For 17 crystals of four elements, the density and minimum direct gap were calculated with PBEsol in the unnamed plane-wave code. The results are listed in the table below.

| crystal | density (g/cm³) | minimum direct gap (eV) |
|---|---|---|
| Hf2CoCuGe2 (R3m) | 10.508 | 0.96 |
| Zr2AuIrSn2 (R3m) | 10.393 | 1.42 |
| Lu2MgHfO6 (R3) | 8.743 | 4.48 |
| ZrHf2SnO8 (Pmm2) | 8.623 | 2.57 |
| SrCaHf2O6 (Fm-3m) | 7.048 | 3.68 |
| Ba2InPO6 (P4/mmm) | 6.582 | 1.38 |
| La2LuAlO6 (Pm) | 6.091 | 3.38 |
| Sn4TeSeS2 (Pm) | 5.845 | 0.69 |
| SiPbB2O6 (R-3) | 5.652 | 4.68 |
| ZnGePbSe4 (I-4) | 5.436 | 1.06 |
| Zn4TeSe2S (Pm) | 5.268 | 0.89 |
| MgGa2SiN4 (I-42m) | 4.689 | 2.97 |
| ScGeSe2I (I-4m2) | 4.552 | 0.86 |
| Na2Cu2MoO6 (C2/m) | 4.519 | 0.79 |
| K2SrCdSb2 (Pmc2_1) | 4.416 | 0.35 |
| Li2MgZrO4 (I-4m2) | 4.073 | 3.28 |
| Li2PNO2 (Cmc2_1) | 2.632 | 5.78 |

The table shows no clear relation between density and minimum direct gap. The mean density is 8.730 g/cm³ for the 4 crystals that contain hafnium and 5.396 g/cm³ for all others. No crystal in the table exceeds the density of Hf2CoCuGe2, which is 10.508 g/cm³, and none falls below that of Li2PNO2, which is 2.632 g/cm³.

A calculated result does not establish that a crystal can be made, and some of the crystals considered here exist only on paper.